**Computed effective hole mass, mean nearest-neighbour distance and minimum direct gap for crystals that contain tantalum**

I computed the effective hole mass, mean nearest-neighbour distance and minimum direct gap for 13 crystals that contain tantalum with r2SCAN+D3(BJ), using the unnamed plane-wave code, and collect the results in the following table. Some of these crystals exist only on paper, and calculations like mine do not show which of them can be made.

```
crystal,structure,hole mass (mₑ),mean nearest-neighbour distance (Å),minimum direct gap (eV)
LiTaO2,P6_3/mmc,0.66,2.1005,2.144
Ca2TaAlO6,P4/mmm,1.22,2.0286,2.744
NaTaO2,P6_3/mmc,0.66,2.1814,2.002
TaBiC2,P6_3mc,0.47,2.1158,1.674
Ta3NbO10,Pm,2.05,1.8852,3.263
TaCu3Se4,P-43m,0.62,2.4343,2.196
ScZrTaO6,P4_2nm,2.01,2.0112,3.947
ScTaO4,P-4m2,1.24,2.0083,3.443
Ta3VO10,Pm,2.44,1.8363,1.940
Ca2TaSbO6,I4/m,0.37,2.0973,1.758
Ta3SbO10,Pmm2,1.88,1.9237,2.753
Sc2TaVO8,I-4,2.20,1.8651,2.874
TaAgO3,Fd-3m,1.14,2.1016,1.954
```

In this table Ta3VO10 has the largest effective hole mass, 2.44 mₑ, and Ca2TaSbO6 the smallest, 0.37 mₑ. In most cases, the crystal with the larger mean nearest-neighbour distance has the smaller effective hole mass. One counterexample is NaTaO2 compared with Ca2TaSbO6. Its mean nearest-neighbour distance is larger (2.1814 Å versus 2.0973 Å), while its effective hole mass is larger (0.66 mₑ versus 0.37 mₑ). Split into two groups, the table gives a mean effective hole mass of 1.82 mₑ for the 3 crystals that contain scandium and 1.15 mₑ for all others.